Computed product of resistivity and mean free path, elastic constant C11 and lattice parameter a of crystals of space group P3m1 that contain nitrogen

Below you will find product of resistivity and mean free path, elastic constant C11 and lattice parameter a of 8 crystals of space group P3m1 that contain nitrogen. The numbers come from PBEsol calculations run in VASP.

```
crystal	resistivity × mean free path (×10⁻¹⁶ Ω m²)	C11 (GPa)	a (Å)
TaWMoN3	8.396	656.00	2.88
Ta2NbCN2	13.845	610.25	2.96
TaNb2CN2	14.100	588.98	2.96
Hf2WCN2	11.982	548.95	3.00
Hf2NbCN2	9.037	524.90	3.18
Ta3VN2	10.699	467.92	3.04
ZrMoN	14.602	415.17	3.15
Ga2SbAsN2	35.780	147.73	3.79
```

The highest elastic constant C11 in the table belongs to TaWMoN3, at 656.00 GPa, and the lowest to Ga2SbAsN2, at 147.73 GPa. In most cases a higher elastic constant C11 goes along with a smaller lattice parameter a. Hf2NbCN2 and Ta3VN2 are a case where it does not hold. Hf2NbCN2 has 524.90 GPa for elastic constant C11 and Ta3VN2 has 467.92 GPa, yet the lattice parameter a of Hf2NbCN2 is larger, at 3.18 Å against 3.04 Å. Taking the 4 crystals that contain tantalum as one group, their mean elastic constant C11 is 580.79 GPa, while the rest of the table averages 409.19 GPa.